## A table of band gaps for crystals of space group R3

Here are the band gaps I calculated for 10 crystals of space group R3, using BLYP as implemented in Quantum ESPRESSO 7.5. The geometries come from an earlier relaxation with PBE, not from these calculations. I included the mean atomic mass, though it comes from the formula alone and not from the calculations.

| crystal | mean atomic mass (u) | band gap (eV) |
|---|---|---|
| ScInBi2O6 | 67 | 3.009 |
| Y2ScInO6 | 43 | 3.812 |
| ScAl2InO6 | 31 | 3.433 |
| ScAlGaInO6 | 35 | 3.202 |
| LaRu2BiO6 | 65 | 0.000 |
| ScGa2InO6 | 40 | 2.620 |
| Sc2AlBiO6 | 42 | 2.690 |
| Ta3CoW2Mo3 | 140 | 0.000 |
| LaSc2AlO6 | 35 | 4.280 |
| LaRu2SbO6 | 56 | 0.000 |

The mean atomic mass tends to move opposite to the band gap, in the sense that crystals whose band gap is larger mostly have a lower mean atomic mass. An example that does not follow the pattern is ScInBi2O6, whose band gap of 3.009 eV exceeds the 2.620 eV of ScGa2InO6, while the mean atomic mass of ScInBi2O6 (67 u) is higher than that of ScGa2InO6 (40 u). If you separate out the 7 crystals that contain scandium, their mean band gap is 3.292 eV, against 0.000 eV for the remaining ones.